## Calculated gap between filled and empty levels and defect formation energy of point defects in crystals that contain sulfur

Calculated values of the gap between filled and empty levels and defect formation energy are reported here for 10 point defects in crystals that contain sulfur. All calculations were carried out in VASP 6.6.1 at the PBE+D3(BJ) level.

| crystal | crystal structure | defect | gap between filled and empty levels (eV) | defect formation energy (eV) |
|---|---|---|---|---|
| Ga2SeS | P-6m2 | Se-on-S antisite, cell of 72 atoms | 0.996 | 0.279 |
| ZrHfS4 | P-3m1 | O interstitial, +1.5% biaxial strain in the (0001) plane, cell of 25 atoms | 0.826 | -1.297 |
| Ga3InSe3S | P3m1 | S-on-Se antisite (site 1 of 3), cell of 32 atoms | 0.770 | -0.259 |
| BiSb3Te3S3 | R3m | Te vacancy (next to 3 Sb), cell of 29 atoms | 0.184 | 1.444 |
| Ga2TeS | P-6m2 | Te-on-S antisite, +1.5% biaxial strain in the (0001) plane, cell of 32 atoms | 0.035 | 0.541 |
| MoS2 | P6_3/mmc | Mo interstitial, cell of 25 atoms | 0.000 | 5.115 |
| MoSeS | P-6m2 | H interstitial, cell of 25 atoms | 0.000 | 0.915 |
| AlPSe2S2 | P-4 | P interstitial, cell of 25 atoms | 0.000 | 1.223 |
| Ga2In2Se3S | P3m1 | Ga vacancy (site 2 of 2), cell of 31 atoms | 0.000 | 2.300 |
| Mo4Se7S | P3m1 | H interstitial, cell of 37 atoms | 0.000 | 1.046 |

Crystals with a higher defect formation energy tend to have a smaller gap between filled and empty levels. One exception is given by the Te vacancy in BiSb3Te3S3, whose defect formation energy (1.444 eV) is higher than that of the H interstitial in MoSeS (0.915 eV) while its gap between filled and empty levels (0.184 eV) is larger than that of the H interstitial in MoSeS (0.000 eV). Averaged over the 3 crystals that contain molybdenum, the gap between filled and empty levels is 0.000 eV, while the remaining crystals average 0.402 eV.